Ionisation energy and effective hole mass of sheets that contain tellurium

Calculations with LDA in VASP give the ionisation energy and effective hole mass of the 8 sheets that contain tellurium shown in the table.

| crystal | form | ionisation energy (eV) | hole mass (mₑ) |
|---|---|---|---|
| Sc2TeSe2 | single layer | 5.7 | 0.16 |
| Sb2Te3 | 2 layers | 4.9 | 0.11 |
| Bi2Te3 | single layer | 5.6 | 0.22 |
| SnBi2Te4 | single layer | 5.2 | 0.18 |
| SnSb2Te4 | single layer | 5.0 | 0.14 |
| Bi2TeSe2 | single layer | 6.1 | 0.67 |
| Bi2Te2S | 3 layers | 5.2 | 0.19 |
| Sb8TeSe6S5 | single layer | 5.3 | 0.59 |

Reading down the effective hole mass column, the largest value is that of Bi2TeSe2, 0.67 mₑ, and the smallest value is that of Sb2Te3, 0.11 mₑ. A larger effective hole mass mostly goes with a higher ionisation energy in this table. An exception: Bi2Te2S has a larger effective hole mass than Sc2TeSe2 (0.19 mₑ and 0.16 mₑ), but the ionisation energy of Bi2Te2S, 5.2 eV, is lower than that of Sc2TeSe2, 5.7 eV. The mean effective hole mass is 0.47 mₑ over the 3 crystals that contain selenium and 0.17 mₑ over the rest.